## Table of bulk modulus, longitudinal speed of sound and minimum optical phonon frequency for crystals of space group Ama2

This table contains 8 crystals of space group Ama2 with their bulk modulus, longitudinal speed of sound and minimum optical phonon frequency, calculated with PET-OMat-S in UPET 0.3.1.

\begin{tabular}{lrrr}
\hline
crystal & bulk modulus (GPa) & longitudinal speed of sound (km/s) & min. optical phonon at Γ (cm⁻¹) \\
\hline
NbV2Al & 147 & 5.409 & 103.88 \\
Mn2FeGe & 127 & 5.202 & 123.29 \\
NbV2Ga & 152 & 5.182 & 84.11 \\
NbV2Zn & 146 & 5.180 & 93.85 \\
NbV2In & 139 & 4.832 & 77.22 \\
Ni2CuSn & 148 & 4.807 & 79.94 \\
CuAgHgGeS4 & 53 & 3.705 & 20.51 \\
CuAgHgGeTe4 & 40 & 2.921 & 19.94 \\
\hline
\end{tabular}

- Longitudinal speed of sound ranges from 2.921 km/s for CuAgHgGeTe4 to 5.409 km/s for NbV2Al.
- The data show a general tendency for minimum optical phonon frequency to increase as longitudinal speed of sound increases.
- The tendency does not hold for NbV2Al compared with Mn2FeGe. Although NbV2Al has the higher longitudinal speed of sound (5.409 km/s, against 5.202 km/s for Mn2FeGe), its minimum optical phonon frequency of 103.88 cm⁻¹ is lower than the 123.29 cm⁻¹ of Mn2FeGe.
- Series with one element changing down a group: NbV2Al 5.409 km/s, NbV2Ga 5.182 km/s, NbV2In 4.832 km/s. Longitudinal speed of sound falls monotonically.
- Mean longitudinal speed of sound: 3.811 km/s for the 3 crystals that contain copper, 5.161 km/s for the rest.